The following table holds the minimum direct gaps of 9 crystals that contain gallium. The values come from calculations in VASP with PBE0. The structures used here come from a prior relaxation with r2SCAN. The column of mean atomic mass is derived from the formula alone.

```
crystal,structure,minimum direct gap (eV),mean atomic mass (u)
Y2ScGaO6,R3,6.7,38.8
GaIn2N3,I4/mmm,2.6,56.9
GaP,zinc blende,3.5,50.3
ScAlGa2N4,Pm,4.7,33.4
GaIn5N6,P31m,1.7,60.7
Sc4GaIn3N8,Pm,3.0,44.1
Ga7As6P,R3,2.3,69.2
GaSbTeS2,Imm2,1.0,76.6
ScGa2InO6,R3,5.4,39.5
```

The minimum direct gap is largest for Y2ScGaO6, at 6.7 eV, and smallest for GaSbTeS2, at 1.0 eV. As a tendency, the crystals with the larger minimum direct gaps have the lower mean atomic masses. Compared with ScAlGa2N4, Y2ScGaO6 has a larger minimum direct gap (6.7 eV against 4.7 eV) but a mean atomic mass that is higher (38.8 u against 33.4 u). This pair runs against the tendency. Averaged over the 4 crystals that contain scandium, the minimum direct gap is 5.0 eV. For the remaining crystals it is 2.2 eV.

Not all of these crystals are necessarily possible to make. Calculations of this type cannot decide that, and some exist only on paper.